### Sheets that contain iodine: band gap and mean nearest-neighbour distance

Below are 8 sheets that contain iodine. For each, band gap and mean nearest-neighbour distance were calculated with LDA, using CP2K.

```
crystal	form	band gap (eV)	mean nearest-neighbour distance (Å)
Cr2SbIBr2	single layer	0.0	2.5513
Cd2AsI	single layer	0.3	2.6478
Al2GeI2	single layer	0.0	2.7157
Ag2IBr	parallel, I over a hollow	1.1	2.7321
MnI2	2 layers	0.9	2.8406
GeIBr	single layer	2.3	2.8458
InI3	single layer	1.7	2.8994
SbI3	3 layers	2.0	3.0004
```

Al2GeI2 and Ag2IBr have nearly the same mean nearest-neighbour distance, 2.7157 Å and 2.7321 Å. Their band gap differs clearly: 0.0 eV against 1.1 eV. Sorted by mean nearest-neighbour distance, the crystals show a mostly rising band gap. A crystal with a larger mean nearest-neighbour distance usually has a larger band gap. Compare Al2GeI2 and Cd2AsI. For Al2GeI2, the mean nearest-neighbour distance is 2.7157 Å, for Cd2AsI it is 2.6478 Å. So the mean nearest-neighbour distance of Al2GeI2 is larger. But the band gap of Al2GeI2, 0.0 eV, is smaller than that of Cd2AsI, 0.3 eV.